Maximum atomic spin moment, defect formation energy and gap between filled and empty levels in a set of point defects in crystals that contain oxygen

Below are the maximum atomic spin moment, defect formation energy and gap between filled and empty levels of 7 point defects in crystals that contain oxygen. They were calculated with r2SCAN. The program was VASP.

| crystal | crystal structure | defect | max. spin moment of an atom (μB) | defect formation energy (eV) | gap between filled and empty levels (eV) |
|---|---|---|---|---|---|
| LiTaO3 | R3c | Ta vacancy, cell of 39 atoms | 0.93 | 19.075 | 0.0 |
| YTaSi2O8 | I-4m2 | Si vacancy (site 1 of 2), cell of 35 atoms | 0.70 | 14.178 | 1.2 |
| GaInO3 | R3c | Ga vacancy, cell of 39 atoms | 0.52 | 9.634 | 0.3 |
| NaNO2 | Imm2 | Na vacancy, cell of 31 atoms | 0.24 | 4.562 | 0.1 |
| KBe2BO3F2 | R32 | K vacancy, cell of 35 atoms | 0.13 | 7.115 | 0.0 |
| Ti2ZnCdO6 | R3 | Zn vacancy, cell of 39 atoms | 0.13 | 6.447 | 0.0 |
| Li6PBrO5 | F-43m | Br vacancy, cell of 51 atoms | 0.01 | 4.714 | 1.1 |

The gap between filled and empty levels does not follow the maximum atomic spin moment in any clear way here.

The defect energies are for neutral defects. The atoms involved are exchanged with the pure elements.